Calculations with LDA in the unnamed code gave the minimum optical phonon frequency and Fermi velocity shown here. The set covers 9 crystals that contain niobium.

```
crystal	min. optical phonon at Γ (cm⁻¹)	mean Fermi velocity (×10⁵ m/s)
NbPt3 (Cu3Au type)	109.17	2.62
Nb2GeC (P3m1)	35.78	2.73
ZrNbSiN (R3m)	150.17	4.23
NbTe (NiAs type)	132.28	4.58
NbSe (NiAs type)	141.71	5.04
NbCu (WC type)	123.67	5.11
Nb2W (CdI2 type)	149.31	5.30
Nb2W (P-3m1)	151.02	5.39
NbS (NiAs type)	158.63	5.49
```

In most cases, where the Fermi velocity is higher, the minimum optical phonon frequency is higher. Not all pairs follow the trend. NbCu has a higher Fermi velocity than ZrNbSiN (5.11 ×10⁵ m/s vs. 4.23 ×10⁵ m/s). Its minimum optical phonon frequency is lower, though: 123.67 cm⁻¹ vs. 150.17 cm⁻¹. Only one element is swapped, moving down its group. The Fermi velocity goes down step by step: NbS 5.49 ×10⁵ m/s, NbSe 5.04 ×10⁵ m/s, NbTe 4.58 ×10⁵ m/s.